**The electron affinity, ionisation energy and band gap of films with (110) faces**

Calculations with PBEsol in VASP 6.6.1 supplied the electron affinity, ionisation energy and band gap for the 10 films with (110) faces listed here. Before these calculations, the structures were relaxed with a different method, PBE.

| crystal | crystal structure | film | electron affinity (eV) | ionisation energy (eV) | band gap (eV) |
|---|---|---|---|---|---|
| GaCuTe2(110) | I-42d | 8.6 Å | 3.9 | 4.8 | 0.9 |
| ZnGeP2(110) | I-42d | 5.8 Å | 5.1 | 5.4 | 0.3 |
| GeSe2(110) | I-42d | 10.7 Å | 4.7 | 6.1 | 1.4 |
| CaHF(110) | half-Heusler | 11.6 Å | 0.9 | 4.9 | 4.0 |
| C(110) | diamond | 12.6 Å, H-capped | 0.9 | 3.0 | 2.1 |
| CsTlBrCl(110) | P4mm | 13.7 Å | 2.0 | 5.2 | 3.3 |
| AlCuS2(110) | I-42d | 3.8 Å | 3.4 | 6.0 | 2.6 |
| InCuSe2(110) | I-42d | 6.2 Å | 4.4 | 5.2 | 0.8 |
| GeSn(110) | zinc blende | 11.0 Å, H-capped | 4.1 | 4.4 | 0.3 |
| ScAlN2(110) | P4/mmm | 8.7 Å | 2.4 | 3.7 | 1.3 |

Where the electron affinity is larger, the band gap is generally smaller. One departure from the rule concerns GeSe2(110) and GaCuTe2(110). Although GeSe2(110) has the larger electron affinity (4.7 eV, compared with 3.9 eV), its band gap of 1.4 eV is larger than the 0.9 eV of GaCuTe2(110).